For 12 single layers that contain oxygen, I calculated the mean nearest-neighbour distance and band gap with PBE as implemented in VASP. The results are collected in the following table.

| crystal | mean nearest-neighbour distance (Å) | band gap (eV) |
|---|---|---|
| IO3 | 1.8730 | 1.93 |
| BaSn3O4 | 2.2209 | 1.73 |
| Be2SnSe6O | 2.2334 | 1.43 |
| CdPO3 | 1.7302 | 1.35 |
| NbGaSe2O2 | 2.0918 | 0.98 |
| Sr3SnO4 | 2.3220 | 0.67 |
| CuGeO2 | 1.9766 | 0.00 |
| Ni3SnO4 | 1.9236 | 0.00 |
| WTeO6 | 1.8551 | 0.00 |
| TaWO4 | 2.0577 | 0.00 |
| TaBiSe2O2 | 2.3668 | 0.00 |
| VO2 | 1.9502 | 0.00 |

I could not identify a clear trend linking the mean nearest-neighbour distances to the band gaps in this set.